**Sheets that contain sulfur: calculated layer spacing and energy above the bulk**

Listed below are the calculated layer spacing and energy above the bulk of 8 sheets that contain sulfur. All values come from MACE-MPA-0+D3(BJ) calculations carried out in MACE 0.3.16.

| crystal | form | layer spacing (Å) | energy above the bulk (J/m²) |
|---|---|---|---|
| Mo3SeS5 | 2 layers | 6.19 | 0.6 |
| W2SeS3 | 3 layers | 6.23 | 0.5 |
| WMoSe2S2 | 2 layers | 6.37 | 0.5 |
| Hf2Se3S | 3 layers | 5.96 | 0.5 |
| InS | 2 layers | 8.30 | 0.3 |
| Ga4SeS3 | 2 layers | 7.99 | 0.3 |
| In2SeS | 4 layers | 8.47 | 0.3 |
| Al2SeS | 4 layers | 7.99 | 0.2 |

The largest layer spacing in the table belongs to In2SeS, at 8.47 Å, and the smallest to Hf2Se3S, at 5.96 Å. The table shows a tendency for the layer spacing to be smaller in crystals whose energy above the bulk is higher. An exception is found in In2SeS and Al2SeS: although the energy above the bulk of In2SeS is higher (0.3 J/m² against 0.2 J/m²), its layer spacing is larger than that of Al2SeS (8.47 Å against 7.99 Å).